### Maximum gap near the Fermi level and defect formation energy across a set of aluminium interstitials in crystals that contain nitrogen

This update covers 9 aluminium interstitials in crystals that contain nitrogen, with the maximum gap near the Fermi level and defect formation energy of each calculated with PBEsol in VASP 6.6.1.

| crystal | crystal structure | defect | max. gap near the Fermi level (eV) | defect formation energy (eV) |
|---|---|---|---|---|
| AlGaPN | Pmn2_1 | Al interstitial, cell of 33 atoms | 0.3 | 2.35 |
| AlGaInN3 | P3m1 | Al interstitial, cell of 37 atoms | 0.6 | 2.12 |
| AlGaIn2N4 | Pm | Al interstitial, cell of 33 atoms | 0.7 | 4.06 |
| InAlN2 | P3m1 | Al interstitial, cell of 37 atoms | 0.8 | 3.92 |
| AlGa2N3 | Cm | Al interstitial, cell of 37 atoms | 1.2 | 7.20 |
| GaAl3N4 | P3m1 | Al interstitial, cell of 33 atoms | 1.3 | 7.39 |
| Al3BN4 | P-42m | Al interstitial, +2.4% biaxial strain in the (001) plane, cell of 33 atoms | 1.5 | 4.23 |
| GaAlN2 | Cm | Al interstitial, cell of 37 atoms | 1.8 | 7.29 |
| AlN | P6_3/mmc | Al interstitial, cell of 49 atoms | 2.0 | 13.69 |

As a rough rule here, the larger the maximum gap near the Fermi level, the higher the defect formation energy. A case that breaks the pattern is the Al interstitial in AlGaInN3 next to the Al interstitial in AlGaPN. Its maximum gap near the Fermi level is larger, 0.6 eV compared with 0.3 eV, and still its defect formation energy is lower, 2.12 eV compared with 2.35 eV. The mean maximum gap near the Fermi level is 0.7 eV among the 3 crystals that contain indium and 1.4 eV among those that don't. The maximum gap near the Fermi level is largest for the Al interstitial in AlN and smallest for the Al interstitial in AlGaPN, with values of 2.0 eV and 0.3 eV.